Below are the calculated gap between filled and empty levels and outward shift of the neighbours of 15 point defects in crystals that contain selenium. All values were obtained with PBEsol in VASP 6.6.1.

```
crystal,crystal structure,defect,gap between filled and empty levels (eV),mean outward shift of neighbours (Å)
Pb2TeSe,R-3m,"Pb vacancy, cell of 27 atoms",0.0,0.04
Pb2SeS,R-3m,"Pb-on-Se antisite, cell of 28 atoms",0.0,0.04
Zn2Pb6Se5S3,Pm,"Se-on-S antisite (next to 3 Zn), cell of 32 atoms",0.5,0.10
TeSe5,C2,"Te vacancy, cell of 35 atoms",0.0,-0.18
Cd2SeS,P-4m2,"Se vacancy (site 2 of 2), cell of 23 atoms",0.9,-0.29
SnPbSeS,R3m,"S-on-Se antisite, cell of 28 atoms",0.1,-0.06
Sb2Se3,–,"Se vacancy (3-fold site), sheet, cell of 34 atoms",0.4,-0.09
Sc2Sb2Te3Se3,–,"Te-on-Sb antisite (6-fold site), sheet, cell of 20 atoms",0.0,0.13
Zn4Te2SeS,P-42m,"Te-on-S antisite, cell of 32 atoms",1.0,0.24
Se,P3_121,"Se vacancy, −1% biaxial strain in the (0001) plane, cell of 26 atoms",0.0,-0.21
LiInSe2,I-42d,"Se vacancy, cell of 31 atoms",1.7,-0.02
Sb2TeSe2,–,"Se vacancy, sheet, cell of 34 atoms",0.4,-0.09
K2Se,I4/mmm,"Se vacancy, +1.5% biaxial strain in the (001) plane, cell of 23 atoms",0.5,0.11
RuSe2,Pa-3,"Ru-on-Se antisite, cell of 24 atoms",0.0,-0.05
Al2Se3,Cc,"Se vacancy (site 2 of 3), cell of 29 atoms",1.5,-0.02
```

The outward shift of the neighbours ranges from -0.29 Å for the Se vacancy in Cd2SeS to 0.24 Å for the Te-on-S antisite in Zn4Te2SeS. The gap between filled and empty levels and the outward shift of the neighbours show no clear relation in this table.